In this round I calculated electron affinity, ionisation energy and minimum direct gap for 8 films that contain oxygen using VASP with HSEsol, and I list the values here. All structures were relaxed beforehand with HSE06, and I kept them fixed for the calculations reported here.

<table>
<tr><th>crystal</th><th>crystal structure</th><th>film</th><th>electron affinity (eV)</th><th>ionisation energy (eV)</th><th>minimum direct gap (eV)</th></tr>
<tr><td>SiO2(110)</td><td>rutile</td><td>8.9 Å</td><td>3.46</td><td>9.0</td><td>5.569</td></tr>
<tr><td>TaNO(100)</td><td>P2_1/c</td><td>4.9 Å</td><td>5.35</td><td>7.4</td><td>2.217</td></tr>
<tr><td>ZnMoO4(001)</td><td>P2/c</td><td>9.7 Å</td><td>4.37</td><td>9.0</td><td>4.743</td></tr>
<tr><td>CaAl2O4(010)</td><td>P2_1/m</td><td>5.7 Å</td><td>1.20</td><td>6.4</td><td>5.235</td></tr>
<tr><td>ZnAlNO(100)</td><td>Pca2_1</td><td>13.7 Å</td><td>3.29</td><td>6.3</td><td>3.029</td></tr>
<tr><td>Ga2O3(010)</td><td>Pbcn</td><td>5.0 Å</td><td>4.77</td><td>7.6</td><td>2.865</td></tr>
<tr><td>GaSiO3(10-11)</td><td>P-31m</td><td>10.1 Å</td><td>3.18</td><td>7.9</td><td>4.708</td></tr>
<tr><td>Mg2ZnCdO4(11-20)</td><td>P3m1</td><td>6.7 Å</td><td>3.51</td><td>6.5</td><td>2.982</td></tr>
</table>

Of the crystals in the table, SiO2(110) has the largest minimum direct gap (5.569 eV) and TaNO(100) the smallest minimum direct gap (2.217 eV). As far as I can see, the minimum direct gap tends to run against the electron affinity: where the electron affinity is larger, the minimum direct gap is usually smaller.

I note an exception in SiO2(110) compared with GaSiO3(10-11): its electron affinity is larger (3.46 eV versus 3.18 eV), while its minimum direct gap is larger (5.569 eV versus 4.708 eV). ZnMoO4(001) and ZnAlNO(100) break the tendency as well. In my results ZnMoO4(001) has the larger electron affinity, 4.37 eV against 3.29 eV for ZnAlNO(100), while its minimum direct gap of 4.743 eV is larger than the 3.029 eV I obtained for ZnAlNO(100). The electron affinity of SiO2(110), 3.46 eV, is close to that of Mg2ZnCdO4(11-20), 3.51 eV. The minimum direct gap is not, since I get 5.569 eV and 2.982 eV.